For 19 point defects in crystals that contain gallium, the distance to the site's neighbours and change in volume per atom were calculated with PET-OMat-S, using UPET, and the results are collected in the following table.

| crystal | crystal structure | defect | mean distance to neighbours (Å) | change in volume (%) |
|---|---|---|---|---|
| GaIn3Te3Se | Cm | 8.33% I | 2.9121 | 1.36 |
| GaIn2Sb3 | I-4m2 | Cd-doped, cell of 30 atoms | 2.8554 | 0.81 |
| Al2Ga5Sb4As3 | R3m | 8.33% Te | 2.7543 | 0.39 |
| GaInSbAs | Pmm2 | 12.5% Cd, −1.5% biaxial strain in the (001) plane | 2.7226 | 0.29 |
| GaAgSe2 | I-42d | 25% Sb | 2.6930 | 4.72 |
| GaAs | wurtzite | Bi-doped, cell of 48 atoms | 2.6907 | 1.56 |
| Ga3InAs4 | Amm2 | Sn-doped, cell of 32 atoms | 2.6672 | 1.90 |
| GaInCu2Se4 | I-4 | Ag-doped, cell of 32 atoms | 2.6192 | 1.68 |
| Al3Ga4As7 | R3m | Sn-doped, cell of 42 atoms | 2.6002 | 1.25 |
| GaP | wurtzite | 4.17% Se | 2.5626 | 1.09 |
| Al3GaIn2N6 | P3m1 | 4.17% Se | 2.4378 | 4.18 |
| Al3Ga3SbAs5 | P3m1 | P-doped, cell of 36 atoms | 2.4275 | −0.69 |
| AlGaCu2S4 | I-42m | 25% Zn | 2.3603 | 3.61 |
| Ga2CdGeN4 | I-4 | Ag-doped, +1.5% biaxial strain in the (001) plane, cell of 32 atoms | 2.2483 | −0.11 |
| GaIn3N4 | Pm | 8.33% Pb | 2.2316 | 1.24 |
| Nb3Ga3N8 | P-6 | In-doped, cell of 28 atoms | 2.1326 | 2.27 |
| GaN | zinc blende | Li-doped, cell of 32 atoms | 2.0716 | 0.42 |
| AlGa7N8 | P3m1 | 14.3% Mg | 2.0650 | 1.91 |
| AlGaO3 | R3c | 12.5% Ge | 1.9455 | 0.61 |

The distance to the site's neighbours is largest for GaIn3Te3Se with 8.33% I, at 2.9121 Å, and smallest for AlGaO3 with 12.5% Ge, at 1.9455 Å. For this set, the change in volume per atom and the distance to the site's neighbours appear to be unrelated. Averaged over the 6 crystals that contain nitrogen, the distance to the site's neighbours is 2.1978 Å. For the remaining crystals the mean is 2.6008 Å.